The following table summarizes calculated maximum atomic spin moments for 9 crystals of two elements. The calculations employed r2SCAN as implemented in the unnamed code. Prior to these calculations, all structures had been relaxed using PBE. Unlike the other columns, the mean atomic mass is determined by the formula alone and not by the calculations.

```
crystal,structure,mean atomic mass (u),max. spin moment of an atom (μB)
TiF3,ReO3 type,26.22,0.736
Co3Ge2,P-6m2,64.41,1.407
Fe7Ge4,P-6m2,61.95,2.780
MnSe2,Fd-3m,70.96,3.289
Cr2Cl5,C2/c,40.18,3.355
FePt3,Pmmm,160.27,3.450
Cr2Br5,C2/c,71.93,3.502
MnTe2,Fd-3m,103.38,3.570
EuO,rock salt,83.98,6.656
```

- Of all entries, EuO shows the largest maximum atomic spin moment, 6.656 μB, whereas the maximum atomic spin moment of TiF3, 0.736 μB, is the smallest.
- Crystals with a higher mean atomic mass tend to have a larger maximum atomic spin moment.
- This tendency is not without exceptions. Although Co3Ge2 has the higher mean atomic mass (64.41 u against 40.18 u for Cr2Cl5), its maximum atomic spin moment of 1.407 μB is smaller than that of Cr2Cl5, 3.355 μB.